Results for crystals that contain gold: densities of states near the Fermi level

For 13 crystals that contain gold, the densities of states near the Fermi level were calculated with PBE using PySCF 2.15.1, and the results are given below. Before these calculations, all structures had been relaxed with PBEsol. Unlike the other columns, the mean atomic mass comes directly from the formula, not from the calculations.

```
crystal,structure,mean atomic mass (u),DOS within 0.2 eV of the Fermi level (states/eV per atom)
Al2CoAu,Heusler,77.5,0.61
ErNi4Au,F-43m,99.8,2.54
In2Cu3Au,P-6m2,102.9,0.21
NdAlAu,P6_3/mmc,122.7,2.60
InAg2Au,P3m1,131.9,0.21
Hf3Zn2Au,P-3m1,143.9,0.95
CuAu2Sn,P-6m2,144.0,0.34
GdAuSb2,P4/nmm,149.4,0.31
CuAu2,P-3m1,152.5,0.28
NdAuSn,P6_3mc,153.3,3.33
InAu3,Pmmn,176.4,0.30
InAu2Bi,P-6m2,179.4,0.34
LaGdAu4,F-43m,180.7,0.86
```

In this table, mean atomic mass and density of states near the Fermi level show no clear relation. The 4 crystals that contain indium have a mean density of states near the Fermi level of 0.27 states/eV per atom, the others a mean of 1.31 states/eV per atom. With 152.5 u and 153.3 u, the mean atomic mass of CuAu2 and NdAuSn is almost equal. Their density of states near the Fermi level differs clearly, 0.28 states/eV per atom for CuAu2 and 3.33 states/eV per atom for NdAuSn.